### Results for crystals of space group F-43m, band gap and effective electron mass

What follows is a table of band gap and effective electron mass for 9 crystals of space group F-43m, computed with r2SCAN in VASP 6.6.1. Before these runs, all structures were relaxed with PBEsol.

```
crystal,band gap (eV),electron mass (mₑ)
MgZnAl4O8,5.22,0.4
HfGeO4,5.12,0.7
MgAl4CdO8,4.28,0.4
Mg4SiSnO8,3.89,0.4
CaY4CdSe8,1.77,0.3
HfZn4SnO8,1.63,0.3
Y4MgZnS8,1.60,0.3
Li5SbO,1.37,0.2
Li5BiO,0.66,0.1
```

Mostly, the crystals with a larger band gap also show a larger effective electron mass. Against the tendency, MgZnAl4O8 and HfGeO4 stand the other way round in effective electron mass: MgZnAl4O8 has the larger band gap (5.22 eV vs. 5.12 eV), but an effective electron mass of 0.4 mₑ, which is smaller than 0.7 mₑ. MgZnAl4O8 has the largest band gap here (5.22 eV), and Li5BiO the smallest (0.66 eV).